# Maximum atomic spin moment and volume per atom of crystals of two elements

The numbers in this table are calculated, not measured: maximum atomic spin moment and volume per atom for 18 crystals of two elements, from MS2 runs in GPAW.

| crystal | max. spin moment of an atom (μB) | volume per atom (Å³) |
|---|---|---|
| NiO (rock salt) | 1.7 | 9.186 |
| TiN (WC type) | 0.4 | 9.775 |
| FeNi (P4/mmm) | 2.8 | 11.005 |
| MnNi3 (Cu3Au type) | 3.3 | 11.009 |
| GaNi3 (Cu3Au type) | 0.4 | 11.020 |
| Fe3Ge (Cu3Au type) | 2.2 | 11.787 |
| Mn3Ge (Cu3Au type) | 2.0 | 12.112 |
| MnZn (CsCl type) | 2.8 | 12.787 |
| CoPt (P4/mmm) | 2.0 | 13.334 |
| FeW (CsCl type) | 1.7 | 13.352 |
| FePt (P4/mmm) | 3.1 | 13.595 |
| MnPt3 (Cu3Au type) | 3.8 | 14.585 |
| MnPd (CsCl type) | 4.0 | 14.804 |
| MnAu (CsCl type) | 4.0 | 16.206 |
| MnGa4 (Im-3m) | 1.3 | 17.032 |
| TiAu (CsCl type) | 0.7 | 17.065 |
| TiSi2 (fluorite) | 0.4 | 17.451 |
| MnHg (CsCl type) | 3.9 | 17.788 |

If we group the 3 crystals that contain titanium on their own, their maximum atomic spin moment averages 0.5 μB. The others average 2.6 μB. There is no obvious pattern linking volume per atom to maximum atomic spin moment among these crystals.